For 13 films with (11-20) faces that contain silicon, the work function and surface energy were calculated with PBE, using VASP. The results are gathered in the table below.

| crystal | crystal structure | film | work function (eV) | surface energy (J/m²) |
|---|---|---|---|---|
| Co2NiSiGe(11-20) | P-6m2 | 7.6 Å | 4.76 | 1.6 |
| ZnCo3Si5(11-20) | P3m1 | 3.8 Å | 4.69 | 1.5 |
| TiNiSi4(11-20) | R-3m | 3.7 Å | 4.32 | 1.4 |
| CoNiSi3Ge(11-20) | R3m | 3.9 Å | 4.59 | 1.3 |
| Pt2Si3(11-20) | P6_3/mmc | 3.9 Å | 4.90 | 1.2 |
| PdRuSi4(11-20) | R-3m | 6.1 Å | 4.63 | 1.1 |
| PdPtSi4(11-20) | R-3m | 4.4 Å | 4.58 | 0.9 |
| CaSiGe(11-20) | R3m | 5.9 Å | 3.57 | 0.8 |
| LiSiGe(11-20) | R3m | 11.6 Å | 4.24 | 0.8 |
| Si4GePb(11-20) | P3m1 | 4.1 Å | 4.55 | 0.8 |
| Si2GeC(11-20) | R3m | 5.1 Å | 4.78 | 0.6 |
| BaSi2(11-20) | CdI2 type | 4.1 Å | 3.22 | 0.6 |
| ZnSiP2(11-20) | P3m1 | 5.7 Å | 5.42 | 0.5 |

The surface energy ranges from 0.5 J/m² for ZnSiP2(11-20) to 1.6 J/m² for Co2NiSiGe(11-20). In this table the work function and the surface energy show no clear relation to each other.